## Table of volume per atom and density for crystals of three elements

These are my SevenNet-l3i5+D3(BJ) results from SevenNet for 9 crystals of three elements, listing the volume per atom and density of each.

```
crystal   structure  volume per atom (Å³)  density (g/cm³)
BeIBr          Ima2                 28.92              4.1
MgZn2O3        P3m1                 12.07              4.7
Na3AuO        Pm-3m                 18.60              5.0
Si5PbC6        P3m1                 11.41              5.1
TiSnO4         Cmmm                 11.48              5.6
Zn3CdTe4       P3m1                 29.90              5.7
HfMoO5       Pmn2_1                 14.53              5.8
BaZrO3       I4/mcm                 15.13              6.1
TaBiO4       Cmc2_1                 13.89              9.0
```

For these entries the volume per atom and the density look unrelated, at least without a clear trend one way or the other. Dividing the mean atomic mass by the volume per atom gives the density. If the mass is in u and the volume in Å³, multiply by 1.6605 to get g/cm³.